We calculated the band gaps of 9 crystals of space group P-42_1m that contain oxygen with PBEsol as implemented in VASP, and the table that follows reports the values obtained. The geometries entering the calculations had been obtained earlier by relaxation with PBE. The mean atomic mass in the table is not a result of the calculations but follows directly from the chemical formula.

```
crystal     band gap (eV)  mean atomic mass (u)
TaNbO4               0.00                 56.31
TiWO4                0.00                 49.28
TiNbO4               0.00                 34.13
GeSnO4               0.63                 42.56
WO3                  1.18                 57.96
Ti2Sn3O10            1.42                 40.79
SnSiO4               1.71                 35.13
HfSnO4               2.25                 60.20
Lu2Si3N4O3           2.50                 44.85
```

Averaged over the 3 crystals that contain titanium, the band gap comes to 0.47 eV, compared with 1.38 eV for the others. Across this table, the band gap and the mean atomic mass show no clear relation to each other.